Collected here are 8 iron-doped crystals together with their gap between filled and empty levels and maximum atomic spin moment, as calculated in SIESTA with PBE. The geometries were taken from an earlier relaxation with PBEsol, a method different from the one used here.

| crystal | crystal structure | defect | gap between filled and empty levels (eV) | max. spin moment of an atom (μB) |
|---|---|---|---|---|
| MoS2 | – | Fe-doped, sheet, cell of 36 atoms | 0.0 | 1.18 |
| Sn2SeS3 | Imm2 | Fe-doped, cell of 24 atoms | 0.0 | 1.78 |
| AlGa2P3 | P3m1 | Fe-doped, cell of 24 atoms | 0.0 | 2.65 |
| Mg2SiGeN4 | P2_1 | Fe-doped, cell of 32 atoms | 0.2 | 3.02 |
| MgSe | zinc blende | Fe-doped, cell of 54 atoms | 0.0 | 3.48 |
| AlGaIn2N4 | P2_1 | Fe-doped, cell of 32 atoms | 0.6 | 3.77 |
| GaN | zinc blende | Fe-doped, cell of 32 atoms | 1.1 | 3.84 |
| MnF2 | P4_2/mnm | Fe-doped, cell of 24 atoms | 0.3 | 4.57 |

On the whole, the gap between filled and empty levels is larger where the maximum atomic spin moment is larger, although the rule is not strict. Fe-doped MgSe and Fe-doped Mg2SiGeN4 provide a counterexample. The maximum atomic spin moment of Fe-doped MgSe is larger (3.48 μB against 3.02 μB), but the gap between filled and empty levels of Fe-doped MgSe is smaller (0.0 eV against 0.2 eV).

If we separate the 3 crystals that contain nitrogen from the rest, their mean gap between filled and empty levels is 0.6 eV, compared with 0.1 eV for the rest. Fe-doped AlGaIn2N4 and Fe-doped GaN have nearly the same maximum atomic spin moment, 3.77 μB and 3.84 μB, but clearly different gaps between filled and empty levels, 0.6 eV and 1.1 eV.